The table below lists the effective electron mass, band gap and volume per atom of 13 crystals of space group R-3. All values were calculated with PBEsol in VASP.

| crystal | electron mass (mₑ) | band gap (eV) | volume per atom (Å³) |
|---|---|---|---|
| TiZnI6 | 1.1 | 0.381 | 32.2 |
| AgSbS2 | 0.4 | 0.328 | 21.7 |
| AgPS2 | 1.7 | 1.466 | 19.9 |
| Cu3BiS3 | 0.2 | 0.630 | 18.0 |
| CaPbO3 | 0.3 | 1.532 | 14.4 |
| KAsF6 | 0.9 | 5.104 | 14.3 |
| RbSn2P3O12 | 0.5 | 3.638 | 13.5 |
| La4ZrHf2O12 | 2.2 | 4.070 | 13.4 |
| VAuO3 | 2.0 | 0.437 | 11.8 |
| Mn3WO6 | 1.7 | 0.304 | 11.6 |
| MnGeO3 | 0.3 | 1.063 | 10.4 |
| WSe3O12 | 0.5 | 1.004 | 10.3 |
| TaNbH2O6 | 0.5 | 2.089 | 8.9 |

From these values, no clear connection between volume per atom and band gap can be drawn. The smallest volume per atom in this set, 8.9 Å³, belongs to TaNbH2O6, and the largest volume per atom, 32.2 Å³, belongs to TiZnI6. For the 8 crystals that contain oxygen, the volume per atom averages 11.8 Å³. The remaining crystals average 21.2 Å³.